**Crystals that contain oxygen: Debye temperatures**

For 11 crystals that contain oxygen, Debye temperatures as calculated with LDA using GPAW. Mean atomic mass: from the formula, not from the calculations.

```
crystal     structure  mean atomic mass (u)  elastic Debye temperature (K)
BaW2PbO8          I-4                  70.0                            245
WMoPb2O8          I-4                  68.5                            257
WO3         ReO3 type                  58.0                            607
BaSrZrSnO6      F-43m                  53.1                            546
YScTa2O8           P2                  52.0                            367
BaSrNbAlO6      F-43m                  44.1                            631
LuYV2O8         I-4m2                  41.1                            463
KNbO2        P6_3/mmc                  41.0                            624
MgZnO2          P-4m2                  30.4                            473
Ca2NbAlO6       Fm-3m                  29.6                            754
KScO2            R-3m                  29.0                            629
```

Mostly, a crystal with a higher mean atomic mass has a lower Debye temperature. WO3 and LuYV2O8 go against this. WO3 has the higher mean atomic mass (58.0 u against 41.1 u) but a higher Debye temperature (607 K against 463 K). The highest Debye temperature belongs to Ca2NbAlO6 at 754 K, the lowest Debye temperature to BaW2PbO8 at 245 K.